Here we collect 18 crystals of space group Pmm2. For each one the table gives the maximum zone-centre phonon frequency without LO shift, Debye temperature, shear modulus and bulk modulus, calculated with PET-OMat-S using UPET.

| crystal | max. phonon at Γ, no LO shift (cm⁻¹) | elastic Debye temperature (K) | shear modulus (GPa) | bulk modulus (GPa) |
|---|---|---|---|---|
| Zn3Ag3Ge2 | 165.65 | 157.6 | 11.61 | 74.46 |
| CuPdSnBi | 211.72 | 184.4 | 22.47 | 78.15 |
| CuAg2Sn | 163.48 | 186.1 | 19.31 | 80.96 |
| In8Sb3As5 | 198.84 | 208.8 | 21.40 | 42.96 |
| LaZrHf2 | 133.78 | 209.0 | 32.91 | 64.32 |
| TiMnZnPb | 207.46 | 219.8 | 25.82 | 67.82 |
| HfTiCuP3 | 322.94 | 269.0 | 27.05 | 120.21 |
| Co2NiAg | 256.77 | 326.4 | 48.12 | 149.72 |
| Fe2Ni3Pt3 | 241.38 | 347.9 | 85.12 | 144.32 |
| TaWSiC | 587.91 | 387.8 | 95.06 | 224.14 |
| MnCo2Ni4Pt | 267.18 | 412.1 | 84.93 | 170.08 |
| Fe2Ni5Pt | 269.98 | 430.1 | 93.09 | 147.71 |
| Ru5Mo3 | 222.88 | 430.5 | 112.75 | 265.87 |
| KLaHf2O6 | 755.39 | 455.1 | 82.03 | 144.65 |
| NbCo2Ru | 237.99 | 465.9 | 108.16 | 220.23 |
| MnFeNi5Ru | 268.72 | 467.0 | 92.25 | 171.03 |
| TaWCN | 689.71 | 604.0 | 246.75 | 362.02 |
| ZrVN2 | 572.30 | 738.9 | 161.56 | 260.92 |

The maximum zone-centre phonon frequency without LO shift ranges from 133.78 cm⁻¹ for LaZrHf2 up to 755.39 cm⁻¹ for KLaHf2O6. If you compare pairs of crystals, the one with the higher maximum zone-centre phonon frequency without LO shift mostly also has the higher Debye temperature. Not every pair follows this. For HfTiCuP3 the maximum zone-centre phonon frequency without LO shift is 322.94 cm⁻¹ and the Debye temperature is 269.0 K. For Ru5Mo3 they are 222.88 cm⁻¹ and 430.5 K. So the higher maximum zone-centre phonon frequency without LO shift here comes with the lower Debye temperature.

These results say nothing about whether each crystal can be made. A few of them exist only on paper.